The table below covers 8 crystals that contain nickel. Its columns give the elastic constant C12 and volume per atom. None of these values was measured. They come from PBEsol calculations in the unnamed code.

```json
[
  {"crystal": "MnNi2Ge", "structure": "Heusler", "C12 (GPa)": 186.1, "volume per atom (Å³)": 11.7},
  {"crystal": "MgCoNi2C", "structure": "P4/mmm", "C12 (GPa)": 120.0, "volume per atom (Å³)": 10.6},
  {"crystal": "YNi2Si2", "structure": "I4/mmm", "C12 (GPa)": 71.2, "volume per atom (Å³)": 14.6},
  {"crystal": "HfNiSi4", "structure": "R-3m", "C12 (GPa)": 109.9, "volume per atom (Å³)": 15.2},
  {"crystal": "Ta2Ni", "structure": "I4/mcm", "C12 (GPa)": 204.1, "volume per atom (Å³)": 15.2},
  {"crystal": "Co3NiSi8", "structure": "Pm-3m", "C12 (GPa)": 157.9, "volume per atom (Å³)": 12.6},
  {"crystal": "Ni2Ir2SiGe", "structure": "P4mm", "C12 (GPa)": 220.6, "volume per atom (Å³)": 12.6},
  {"crystal": "AlNiCu2", "structure": "Heusler", "C12 (GPa)": 169.7, "volume per atom (Å³)": 11.6}
]
```

The elastic constant C12 and the volume per atom do not follow each other in any clear way in this set. The elastic constant C12 spans a range from 71.2 GPa for YNi2Si2 to 220.6 GPa for Ni2Ir2SiGe.